### Distance to the site's neighbours and change in volume per atom of point defects in crystals that contain germanium

Calculated distance to the site's neighbours and change in volume per atom for 11 point defects in crystals that contain germanium (r2SCAN, VASP).

| crystal | crystal structure | defect | mean distance to neighbours (Å) | change in volume (%) |
|---|---|---|---|---|
| SiGe2Sn3N8 | Pm | 6.25% C | 1.9373 | 0.949 |
| Si3Ge7C6 | Cm | 16.7% P | 2.4209 | 7.472 |
| Si11Ge | Pmm2 | As-doped, cell of 24 atoms | 2.4341 | 0.071 |
| Ge | P6_3/mmc | 12.5% Ga | 2.4722 | 0.454 |
| Si5Ge7 | Cm | 6.67% In | 2.5509 | 1.585 |
| Pt2SiGe | Pmn2_1 | 25% Ga | 2.6791 | -0.683 |
| SiGe7 | P3m1 | Bi-doped, cell of 32 atoms | 2.7038 | 3.502 |
| ZnCu2GeSe2S2 | Pmn2_1 | 12.5% I | 2.7043 | 3.853 |
| Ru4SiGe3 | R3 | Co-doped, cell of 32 atoms | 2.7296 | -0.728 |
| Sc4Ge3 | I-43d | 16.7% Sn | 2.9620 | 3.153 |
| Ca2Ge | Pnma | 12.5% As | 3.2310 | -0.319 |

The largest change in volume per atom in the table is that of Si3Ge7C6 with 16.7% P (7.472 %), the smallest that of Co-doped Ru4SiGe3 (-0.728 %). The change in volume per atom does not follow the distance to the site's neighbours in any obvious way across these crystals. Similar distance to the site's neighbours, different change in volume per atom: Pt2SiGe with 25% Ga has 2.6791 Å and -0.683 %, ZnCu2GeSe2S2 with 12.5% I has 2.7043 Å and 3.853 %.